A table of density and mean nearest-neighbour distance for crystals that contain selenium

The table lists the density and mean nearest-neighbour distance of 14 crystals that contain selenium, calculated with SevenNet-0 in SevenNet.

| crystal | structure | density (g/cm³) | mean nearest-neighbour distance (Å) |
|---|---|---|---|
| K2Na5AgSe4 | Cm | 3.14 | 2.9245 |
| Zn4Se3S | Cm | 4.83 | 2.4277 |
| CdNiAg3Se4 | P-43m | 5.84 | 2.5974 |
| Pb6SeS5 | C2/m | 7.43 | 3.0002 |
| Cu3Se2 | P-42_1m | 6.53 | 2.4637 |
| MgGa2Se4 | I-4 | 4.34 | 2.4772 |
| ZnCr2Se4 | spinel | 5.40 | 2.5061 |
| Ca2SeS | P-4m2 | 2.32 | 2.7873 |
| GaInSe2 | I222 | 5.28 | 2.6940 |
| KNbSe3 | R3m | 4.33 | 2.6744 |
| Cd3Se2S | Cc | 5.09 | 2.6141 |
| ZnCdSeS | Pmm2 | 4.84 | 2.4667 |
| Ge8Te3Se3S2 | Pmm2 | 5.21 | 2.6061 |
| Zn2HgSeS2 | P3m1 | 5.62 | 2.4413 |

The largest mean nearest-neighbour distance belongs to Pb6SeS5, at 3.0002 Å, while Zn4Se3S has the smallest, at 2.4277 Å. Comparing the mean nearest-neighbour distance with the density across the table reveals no clear pattern. Although Cu3Se2 and MgGa2Se4 are close in mean nearest-neighbour distance (2.4637 Å against 2.4772 Å), their densities are clearly apart: 6.53 g/cm³ for Cu3Se2 and 4.34 g/cm³ for MgGa2Se4.

These calculations do not show whether all of these crystals can be made, and some of them exist only on paper.